The table below lists the distance to the site's neighbours, change in volume per atom and maximum atomic spin moment of 12 point defects in crystals that contain selenium, all calculated with r2SCAN in the unnamed code.

| crystal | crystal structure | defect | mean distance to neighbours (Å) | change in volume (%) | max. spin moment of an atom (μB) |
|---|---|---|---|---|---|
| MnSe | rock salt | Ni-doped, cell of 28 atoms | 2.619 | -1.4 | 4.36 |
| KFeSe2 | C2/c | Co-doped, cell of 32 atoms | 2.340 | -0.6 | 3.34 |
| InCuSe2 | I-42d | 12.5% Fe | 2.443 | 0.6 | 2.91 |
| Cu2ZnSnSe4 | I-4 | W-doped, cell of 40 atoms | 2.440 | -1.0 | 1.25 |
| ZrSe2 | P2_1/c | 6.25% Nb | 2.703 | -0.2 | 0.65 |
| In2SeS2 | I4_1md | P-doped, cell of 40 atoms | 2.534 | 1.0 | 0.46 |
| MgCd2Se3 | Cmc2_1 | Cu-doped, cell of 24 atoms | 2.433 | -2.0 | 0.36 |
| Mg6Se5S | C2/m | Sb-doped, cell of 48 atoms | 2.858 | 2.0 | 0.35 |
| Zn4CdTe4Se | Imm2 | Sb-doped, cell of 50 atoms | 2.978 | 0.9 | 0.34 |
| MgSe | rock salt | Sb-doped, cell of 54 atoms | 2.864 | 1.6 | 0.32 |
| Zn4SeS3 | P-43m | In-doped, cell of 32 atoms | 2.634 | 2.5 | 0.17 |
| ZnCu2SiSe4 | Pmn2_1 | Sb-doped, cell of 32 atoms | 2.657 | 3.0 | 0.13 |

- Across the table, the maximum atomic spin moment ranges from 0.13 μB for Sb-doped ZnCu2SiSe4 to 4.36 μB for Ni-doped MnSe.
- There is a general tendency for the maximum atomic spin moment to be smaller where the change in volume per atom is larger.
- Compared with Cu-doped MgCd2Se3, InCuSe2 with 12.5% Fe has a larger change in volume per atom (0.6 % vs. -2.0 %) and still a larger maximum atomic spin moment (2.91 μB vs. 0.36 μB), contrary to the trend.